**How sheets that contain indium compare in band gap and mean nearest-neighbour distance**

Calculations with PBEsol in GPAW supply the band gap and mean nearest-neighbour distance of 16 sheets that contain indium, which the following table sets side by side.

| crystal | band gap (eV) | mean nearest-neighbour distance (Å) |
|---|---|---|
| In2Sb2Te3Se3 | 0.000 | 2.8250 |
| InC12 | 0.000 | 1.5780 |
| ZnIn2S4 | 0.000 | 2.4140 |
| Ga2InSb3Te3Se6 | 0.240 | 2.7594 |
| Ga2In2Te5Se | 0.307 | 2.6528 |
| In4Se5S | 0.399 | 2.6759 |
| InSb3Te3Se3 | 0.486 | 2.8272 |
| In2BiSbTe3Se3 | 0.514 | 2.7662 |
| In3Sb3Te6Se2S | 0.518 | 2.8408 |
| NbInBr2N2 | 1.275 | 2.2600 |
| GaIn3Te4 | 1.458 | 2.7144 |
| Ga2InTe3 | 1.563 | 2.6015 |
| Al5InTeSe3S2 | 1.593 | 2.4256 |
| Ga2In6TeSe6S | 1.624 | 2.5584 |
| InI3 | 1.837 | 2.9129 |
| Ga5InSe4S2 | 1.961 | 2.4253 |

Among the crystals, 5 contain antimony. Their mean band gap is 0.352 eV, against 1.092 eV for all the others. In these crystals, the mean nearest-neighbour distance does not follow the band gap in any clear way.